Calculated volumes per atom for crystals of space group R-3m that contain copper

The table below lists volumes per atom for 13 crystals of space group R-3m that contain copper, calculated with MACE-MPA-0 in MACE. Unlike the other columns, mean atomic mass follows from the formula alone.

```
crystal     mean atomic mass (u)  volume per atom (Å³)
Al4Cu                       34.3                15.412
Cu7Mo6                      78.5                13.463
LaCuO2                      58.6                18.422
LaCuS2                      66.6                30.315
Ga2Cu3                      66.0                13.569
AlNi2Cu4Pt                  74.2                12.400
ZnCu                        64.5                13.093
Al2Cu3Ag3                   71.0                14.861
CuIr                       127.9                13.383
AlCu4                       56.2                12.641
LaCuSe2                     90.1                34.394
Mg6CuS7                     31.0                17.511
Cu5Ir                       85.0                13.579
```

In this table, volume per atom and mean atomic mass show no clear relation. For Cu7Mo6 and CuIr, volume per atom is nearly equal at 13.463 Å³ and 13.383 Å³, while mean atomic mass differs clearly, 78.5 u against 127.9 u.